### Computed band gaps of selected crystals of space group P4/mmm

The following entries cover 8 crystals of space group P4/mmm. Their band gaps are calculated values, obtained with RPBE in PySCF. All structures used here had first been relaxed with PBE. The mean atomic mass is not a calculated result but follows directly from the formula.

```
crystal    mean atomic mass (u)  band gap (eV)
SnPbSeS                   109.2          0.000
CdPbSeS                   107.7          0.000
CaCdSn2                    97.5          0.000
NiPd                       82.6          0.000
CsRbCl2                    72.3          5.161
Ba2ZrTiO6                  51.0          2.178
LuYAl2O6                   41.4          3.049
LaYAl2O6                   37.8          3.115
```

Among the entries, 3 crystals contain oxygen. Their mean band gap is 2.781 eV, while that of the others is 1.032 eV. As a rule, though not without exceptions, the crystals whose mean atomic mass is higher have the smaller band gap. The tendency does not hold for CsRbCl2 and LuYAl2O6. With a mean atomic mass of 72.3 u, CsRbCl2 exceeds LuYAl2O6 (41.4 u), while its band gap of 5.161 eV is larger than the 3.049 eV of LuYAl2O6.